The distance to the site's neighbours and gap between filled and empty levels in the following table are calculated values. They were obtained with PBEsol in VASP 6.6.1 for 11 point defects in crystals that contain oxygen.

```
crystal,crystal structure,defect,mean distance to neighbours (Å),gap between filled and empty levels (eV)
MgO2,Pa-3,"Bi-doped, cell of 48 atoms",2.344,1.11
KLaO2,R-3m,"Y-doped, cell of 28 atoms",2.320,3.75
NaNO3,R-3c,"Li-doped, cell of 40 atoms",2.210,2.99
Li3Al2GaO6,C2/m,"Cd-doped, cell of 36 atoms",2.164,0.00
Sc2O3,P-3m1,"N-doped, cell of 30 atoms",2.141,0.62
Zn4SiSnO8,I-4,"In-doped, cell of 28 atoms",2.127,0.00
Sr2HfTiO6,I4/m,"Sn-doped, cell of 40 atoms",2.038,2.85
AlGaO3,R-3,8.33% N,1.995,0.45
WO3,P6/mmm,16.7% Nb,1.958,0.00
Ba2AgIO6,Fm-3m,"Te-doped, cell of 40 atoms",1.954,0.00
Li2TiGeO5,P4/nmm,"Ga-doped, cell of 36 atoms",1.840,0.00
```

As a tendency, a crystal with a larger gap between filled and empty levels also has a larger distance to the site's neighbours. Sn-doped Sr2HfTiO6 and Cd-doped Li3Al2GaO6 go against this tendency. The gap between filled and empty levels is 2.85 eV for Sn-doped Sr2HfTiO6 and 0.00 eV for Cd-doped Li3Al2GaO6, so it is larger for Sn-doped Sr2HfTiO6, but the distance to the site's neighbours of Sn-doped Sr2HfTiO6 is smaller: 2.038 Å compared with 2.164 Å.